# Table: electron affinity and band gap of films that contain cadmium

Below are 15 films that contain cadmium with their electron affinity and band gap. All values were calculated with PBEsol+D3(BJ) in GPAW. Bear in mind that the structures were relaxed with a different method, PBE, before these runs.

```
crystal	crystal structure	film	electron affinity (eV)	band gap (eV)
LiCdAs(110)	half-Heusler	8.9 Å	3.767	0.48
CdSe(11-20)	NiAs type	10.2 Å	4.948	0.68
Cd5Te3S2(110)	–	12 Å, S at the surface	4.709	0.81
Cd3Te2S(10-10)	–	12 Å, S at the surface	4.692	0.89
Cd2HgTe2Se(010)	Imm2	9.2 Å	4.362	0.93
Cd5Te3Se2(110)	–	12 Å, Se at the surface	4.487	0.99
Cd3Te2Se(10-10)	–	12 Å, Se at the surface	4.549	1.02
CdHgTeS(11-20)	P3m1	8.9 Å	4.516	1.07
CdTe(10-10)	–	12 Å, Te at the surface	4.229	1.13
Cd3TeSeS(11-20)	P3m1	8.8 Å	4.348	1.29
ZnCdTe2(11-20)	R3m	9.0 Å	3.867	1.47
Cd2SeS(11-20)	P3m1	8.6 Å	4.398	1.61
Zn2CdS3(100)	I-4m2	7.9 Å	4.108	1.93
ZnCdSeS(11-20)	P3m1	6.2 Å	4.044	1.98
CdF2(111)	fluorite	19.0 Å	5.480	2.82
```

Of all the crystals here, CdF2(111) has the largest electron affinity (5.480 eV) and LiCdAs(110) the smallest (3.767 eV). Comparing electron affinity with band gap across these crystals, I find no recognisable pattern.